# Calculated lattice parameter b and effective electron mass of crystals of space group P2_1 that contain nitrogen

The table below lists lattice parameter b and effective electron mass for 15 crystals of space group P2_1 that contain nitrogen, all calculated at the PBEsol level with VASP.

```
crystal     b (Å)  electron mass (mₑ)
ZnTeH4N2   6.8289                0.42
ZnH4SeN2   6.3833                0.47
ZnH4SN2    6.1190                0.64
Ga3AsPN    5.9790                0.11
Ge2PN3     5.7697                0.60
Si2PN3     5.6502                0.52
Zn3MoN4    5.3745                0.91
YAlInN3    5.3289                0.37
AlGaInN3   5.2738                0.18
ScAlInN3   5.2733                0.44
YAlGaN3    5.1627                0.63
Zn2SiGeN4  5.1021                0.26
ZrNbNO3    5.0974                2.41
MgZnSi2N4  5.0211                0.35
AlInBN3    4.8381                0.37
```

Here, effective electron mass seems unrelated to lattice parameter b.